Table of band gaps for crystals of space group Fm-3m

Calculations with LDA, performed in PySCF 2.15.1, provide the band gaps of the 9 crystals of space group Fm-3m tabulated below. Structural relaxation had been performed separately, with r2SCAN, before the values reported here were computed. Mean atomic masses are also listed. They follow from the formula of each crystal rather than from the calculations.

```json
[
  {"crystal": "Sr2ZrFeO6", "mean atomic mass (u)": 42, "band gap (eV)": 0.00},
  {"crystal": "Sr2FeSnO6", "mean atomic mass (u)": 45, "band gap (eV)": 0.00},
  {"crystal": "Cs2PtI6", "mean atomic mass (u)": 136, "band gap (eV)": 0.39},
  {"crystal": "Sr2HfFeO6", "mean atomic mass (u)": 51, "band gap (eV)": 0.00},
  {"crystal": "K2AgSbCl6", "mean atomic mass (u)": 52, "band gap (eV)": 0.99},
  {"crystal": "Cs2SnCl6", "mean atomic mass (u)": 66, "band gap (eV)": 2.45},
  {"crystal": "Cs2AgBiBr6", "mean atomic mass (u)": 106, "band gap (eV)": 1.00},
  {"crystal": "K2AgSbI6", "mean atomic mass (u)": 107, "band gap (eV)": 0.19},
  {"crystal": "Sr2TiFeO6", "mean atomic mass (u)": 37, "band gap (eV)": 0.00}
]
```

Crystals with a larger band gap tend to have a higher mean atomic mass as well, although the relation is not strict. A counterexample is provided by Cs2SnCl6 and Cs2PtI6. The former has the larger band gap, 2.45 eV as opposed to 0.39 eV, but the lower mean atomic mass, 66 u as opposed to 136 u. K2AgSbCl6 and K2AgSbI6 also depart from the tendency. The band gap of K2AgSbCl6 is larger (0.99 eV compared with 0.19 eV), but its mean atomic mass is lower, at 52 u against 107 u for K2AgSbI6.

These calculations do not establish that each of the crystals can be prepared, and some have so far been described only on paper.